The table lists the degree of spin polarisation near the Fermi level, net spin moment per atom, density of states near the Fermi level and lattice parameter a of 12 crystals of the Cu3Au type, calculated with r2SCAN+rVV10 in VASP 6.6.1.

| crystal | degree of spin polarisation (%) | net moment per atom (μB) | DOS within 0.2 eV of the Fermi level (states/eV per atom) | a (Å) |
|---|---|---|---|---|
| MnFe3 | 53.5 | 3.0 | 0.619 | 3.70 |
| Mn3Pb | 69.4 | 3.0 | 1.139 | 4.15 |
| Mn3Sn | 63.3 | 2.8 | 1.069 | 4.03 |
| Fe3Pd | 70.6 | 2.3 | 0.975 | 3.72 |
| MnCo3 | 60.0 | 2.2 | 0.755 | 3.59 |
| Mn3Si | 49.5 | 1.8 | 0.835 | 3.62 |
| MnNi3 | 31.7 | 1.4 | 0.475 | 3.54 |
| MnPd3 | 33.9 | 1.2 | 0.765 | 3.89 |
| FePd3 | 50.8 | 1.1 | 0.597 | 3.85 |
| ErTl3 | 77.7 | 0.7 | 2.337 | 4.71 |
| ZnNi3 | 57.7 | 0.4 | 0.695 | 3.52 |
| GaNi3 | 62.2 | 0.2 | 0.598 | 3.53 |

- Crystals with a higher density of states near the Fermi level mostly have a larger lattice parameter a as well, though not without exception.
- MnCo3 has a higher density of states near the Fermi level than FePd3 (0.755 states/eV per atom against 0.597 states/eV per atom), yet its lattice parameter a is smaller: 3.59 Å against 3.85 Å.
- Another counterexample is found in Fe3Pd and MnPd3. With 0.975 states/eV per atom, Fe3Pd has a higher density of states near the Fermi level than MnPd3 with 0.765 states/eV per atom, while its lattice parameter a (3.72 Å) is smaller than that of MnPd3 (3.89 Å).
- The largest lattice parameter a in the table belongs to ErTl3 (4.71 Å), the smallest to ZnNi3 (3.52 Å).